The 14 elemental crystals in the table below are compared by their elastic constant C12, elastic constant C11 and Poisson's ratio. Every entry is a calculated value, obtained with AM05 as implemented in SIESTA 5.4.2.

```
crystal  structure  C12 (GPa)  C11 (GPa)  Poisson's ratio
C          diamond        141     1026.0           0.0749
W              bcc        224      561.7           0.2924
Mo             bcc        176      498.6           0.3030
Co             fcc        191      320.2           0.2955
Ta             bcc        169      299.4           0.3433
Pd             fcc        194      249.9           0.3822
Cu             fcc        155      215.3           0.3375
Hf             fcc         98      146.5           0.3201
Ti             fcc        108      137.7           0.3574
Ge         diamond         47      118.9           0.2163
Sc             fcc         47       72.7           0.3074
Mg             fcc         32       49.2           0.3027
Na             bcc          8       12.7           0.2961
Li             bcc         12       12.4           0.3468
```

Of all the entries, W shows the highest elastic constant C12 and Na the lowest: 224 GPa against 8 GPa. Broadly speaking, elastic constant C11 and elastic constant C12 increase together in this table. The tendency does not hold everywhere. For C, the elastic constant C11 is 1026.0 GPa, above the 249.9 GPa of Pd, but the elastic constant C12 of C, 141 GPa, is lower than that of Pd, 194 GPa.